The table lists 7 films with (10-11) faces with their mean nearest-neighbour distance and surface energy, all calculated with CHGNet 0.3.0 in the chgnet package.

```
crystal       crystal structure    film  mean nearest-neighbour distance (Å)  surface energy (J/m²)
Ni(10-11)                   hcp   9.4 Å                               2.4529                   1.87
B(10-11)                   R-3m  12.0 Å                               1.7135                   1.09
AlCo(10-11)                R-3m   4.7 Å                               2.4230                   1.07
Ag(10-11)              P6_3/mmc   9.0 Å                               2.8873                   0.54
Mg3Cd(10-11)           P6_3/mmc   3.7 Å                               3.0514                   0.46
Zn(10-11)                   hcp   8.3 Å                               2.6644                   0.36
TiO2(10-11)              P6_222   7.8 Å                               1.8241                   0.28
```

The highest surface energy in the set belongs to Ni(10-11) at 1.87 J/m², the lowest to TiO2(10-11) at 0.28 J/m². Knowing the surface energy of a crystal in this set says little about its mean nearest-neighbour distance. The surface energy is almost equal for B(10-11) (1.09 J/m²) and AlCo(10-11) (1.07 J/m²), but the mean nearest-neighbour distance is 1.7135 Å for the first and 2.4230 Å for the second.